We consider 12 single layers that contain selenium. Their band gap, energy above the bulk and mean nearest-neighbour distance, given in the table, are results of PBE+D3 calculations carried out in CP2K.

| crystal | band gap (eV) | energy above the bulk (J/m²) | mean nearest-neighbour distance (Å) |
|---|---|---|---|
| InBiSe3 | 0.660 | 0.35 | 2.7906 |
| GaInSeS | 1.251 | 0.29 | 2.5235 |
| Bi3Se4 | 0.000 | 0.38 | 2.9272 |
| In2SeS | 1.583 | 0.29 | 2.6118 |
| GaInTeSe | 0.485 | 0.30 | 2.6518 |
| InSe | 1.501 | 0.29 | 2.6766 |
| SnSeS | 0.913 | 0.31 | 2.6666 |
| Bi2Se2S | 0.933 | 0.37 | 2.8988 |
| In2TeSe | 1.153 | 0.29 | 2.7695 |
| Sn2Se3S | 0.787 | 0.34 | 2.6948 |
| SnSe2 | 0.751 | 0.32 | 2.7548 |
| Sb4Te3Se2S | 0.638 | 0.36 | 2.9196 |

A higher energy above the bulk is generally accompanied by a smaller band gap in this table. Consider, as a counterexample, Bi2Se2S and GaInTeSe. The energy above the bulk is 0.37 J/m² for Bi2Se2S and 0.30 J/m² for GaInTeSe, whereas the band gap is 0.933 eV and 0.485 eV, so the band gap of Bi2Se2S is larger despite its higher energy above the bulk.

If we separate the 3 crystals that contain bismuth from the rest, we find a mean band gap of 0.531 eV for them and of 1.007 eV for the others. The band gap ranges from 0.000 eV for Bi3Se4 to 1.583 eV for In2SeS.